# Minimum direct gaps calculated for crystals that contain lead

The following table reports calculated minimum direct gaps for 10 crystals that contain lead, obtained with AM05 in VASP 6.6.1. Structural relaxation had been carried out separately with PBEsol before the properties were computed. The column for the mean atomic mass contains values derived from the chemical formulae, not from the calculations.

| crystal | minimum direct gap (eV) | mean atomic mass (u) |
|---|---|---|
| Cs2Pb2BrCl5 (Cmmm) | 1.932 | 94 |
| Pb3SeS2 (P-3m1) | 0.257 | 127 |
| MgPbSb4O12 (P-31m) | 2.586 | 51 |
| TiSnPb2O6 (P4mm) | 2.278 | 68 |
| ZnPbSb4O12 (P-31m) | 2.240 | 53 |
| ZrTi2Pb3O9 (Cmmm) | 2.082 | 64 |
| PbBrF (P4/nmm) | 2.530 | 102 |
| Cs4SnPbCl12 (P4/mmm) | 1.640 | 71 |
| CsPbI3 (Amm2) | 1.374 | 144 |
| CsPbI3 (cubic perovskite) | 1.243 | 144 |

Among the crystals considered, MgPbSb4O12 has the largest minimum direct gap (2.586 eV), whereas Pb3SeS2 has the smallest minimum direct gap (0.257 eV). For the majority of entries, a crystal whose mean atomic mass is higher than that of another has a smaller minimum direct gap. Comparing PbBrF and ZrTi2Pb3O9 shows a deviation from this behaviour, since PbBrF combines a higher mean atomic mass (102 u against 64 u) with a minimum direct gap that is larger (2.530 eV against 2.082 eV). Separating the 4 crystals that contain oxygen from the rest gives mean values of the minimum direct gap of 2.296 eV and 1.496 eV, respectively.